### Results for films that contain tellurium: electron affinity, minimum direct gap and ionisation energy

The table below lists the electron affinity, minimum direct gap and ionisation energy of 7 films that contain tellurium. I calculated all values with r2SCAN in VASP. The structures used here had already been relaxed with PBEsol.

```json
[
  {"crystal": "MgCdTeS(11-20)", "crystal structure": "R3m", "film": "6.5 Å", "electron affinity (eV)": 3.57, "minimum direct gap (eV)": 2.4, "ionisation energy (eV)": 5.97},
  {"crystal": "MgHgTeSe(11-20)", "crystal structure": "R3m", "film": "8.9 Å", "electron affinity (eV)": 4.11, "minimum direct gap (eV)": 1.6, "ionisation energy (eV)": 5.72},
  {"crystal": "ZnCd3Te4(010)", "crystal structure": "Cm", "film": "4.5 Å", "electron affinity (eV)": 2.96, "minimum direct gap (eV)": 2.8, "ionisation energy (eV)": 5.77},
  {"crystal": "Ge3TeSeS(11-20)", "crystal structure": "P3m1", "film": "9.9 Å", "electron affinity (eV)": 4.14, "minimum direct gap (eV)": 0.6, "ionisation energy (eV)": 4.75},
  {"crystal": "Mg2ZnHg2Te5(010)", "crystal structure": "Cm", "film": "9.0 Å", "electron affinity (eV)": 3.74, "minimum direct gap (eV)": 1.8, "ionisation energy (eV)": 5.57},
  {"crystal": "CdHg2Te3(010)", "crystal structure": "Imm2", "film": "13.8 Å", "electron affinity (eV)": 4.34, "minimum direct gap (eV)": 0.9, "ionisation energy (eV)": 5.24},
  {"crystal": "MgZn2Cd2Te5(010)", "crystal structure": "Imm2", "film": "8.9 Å", "electron affinity (eV)": 3.40, "minimum direct gap (eV)": 2.2, "ionisation energy (eV)": 5.56}
]
```

In most cases, the crystal with the higher ionisation energy also has the larger minimum direct gap. I note an exception in MgHgTeSe(11-20) and MgZn2Cd2Te5(010): MgHgTeSe(11-20) has the higher ionisation energy (5.72 eV, against 5.56 eV for MgZn2Cd2Te5(010)), while its minimum direct gap of 1.6 eV is smaller than the 2.2 eV of MgZn2Cd2Te5(010). I find the highest ionisation energy for MgCdTeS(11-20) (5.97 eV) and the lowest for Ge3TeSeS(11-20) (4.75 eV).